# Computed Young's modulus and transverse speed of sound across crystals that contain magnesium

We report the Young's modulus and transverse speed of sound of 13 crystals that contain magnesium. The values were obtained from SevenNet-l3i5 calculations in SevenNet.

```
crystal	structure	Young's modulus (GPa)	transverse speed of sound (km/s)
MgHfAs2	I-42d	29.2	1.41
Mg6Te4SeS	P3	37.3	2.03
MgHg2S3	P3m1	40.5	1.63
Mg6Se5S	R3	47.0	2.42
MgCoCu2O4	Cm	51.5	1.96
MgSiAs2	Pna2_1	52.7	2.38
MgCuO2	Cm	57.6	2.21
MgZn2S3	P3m1	66.3	2.76
MgZnSiO4	I2_12_12_1	117.5	3.46
Mg2GaIn3O8	R-3m	152.6	3.24
MgZnAl4O8	Cm	177.8	4.15
MgZnGeO4	Imma	196.1	3.86
Mg3ZnO4	Cmmm	211.3	4.41
```

The highest transverse speed of sound in the table belongs to Mg3ZnO4, at 4.41 km/s, and the lowest transverse speed of sound to MgHfAs2, at 1.41 km/s. There is a tendency for the Young's modulus to be higher where the transverse speed of sound is higher.

A departure from this pattern appears for Mg6Se5S and MgCuO2. The transverse speed of sound is higher for Mg6Se5S (2.42 km/s) than for MgCuO2 (2.21 km/s), yet the Young's modulus is lower for Mg6Se5S (47.0 GPa) than for MgCuO2 (57.6 GPa). The mean transverse speed of sound is 3.73 km/s among the 5 crystals that contain zinc and 2.16 km/s among the others.

The calculations say nothing about whether each of these crystals can be made. Several exist only on paper.